Band gap and electron affinity calculated for films that contain selenium

Calculated values of the band gap and electron affinity for 6 films that contain selenium are summarized below. The calculations used r2SCAN+D3(BJ)-ATM as implemented in the unnamed code.

```
crystal       crystal structure    film  band gap (eV)  electron affinity (eV)
Nb2Se3(010)              P2_1/m   5.2 Å          0.356                    4.48
Rb2Se(110)         antifluorite  11.5 Å          2.027                    1.41
Bi2SeO6(110)               Ccce   8.0 Å          3.143                    3.71
CuBSe2(110)               I-42d   5.6 Å          1.010                    4.51
InAgSe2(110)              I-42d   8.6 Å          1.454                    4.44
AlCuSe2(110)              I-42d  10.0 Å          1.479                    4.00
```

The largest electron affinity in the table belongs to CuBSe2(110) (4.51 eV), and the smallest to Rb2Se(110) (1.41 eV). In general, the band gap is smaller where the electron affinity is larger, with some exceptions. An example that departs from the trend is Bi2SeO6(110). Its electron affinity of 3.71 eV lies above the 1.41 eV of Rb2Se(110), yet its band gap is larger: 3.143 eV against 2.027 eV.